For 6 crystals of space group R3m that contain oxygen we list here the band gaps, which were obtained from calculations with revTPSS, carried out in VASP 6.6.1. The geometries on which these values rest were obtained earlier by relaxation with LDA. The mean atomic mass is listed alongside the calculated values, although it follows simply from the composition given by the formula.

```
crystal	band gap (eV)	mean atomic mass (u)
GaAgTeO	0.000	80.3
GaAgSO	0.000	56.4
BaSrCuBrO2	2.458	66.7
BaCaPt3O8	0.723	68.5
GaAgSeO	0.000	68.1
CaPt3PbO8	0.515	73.9
```

Grouping the crystals shows a mean band gap of 0.000 eV for the 3 that contain gallium, set against 1.232 eV for all the others. If one sets the mean atomic mass against the band gap, no consistent pattern emerges for these crystals.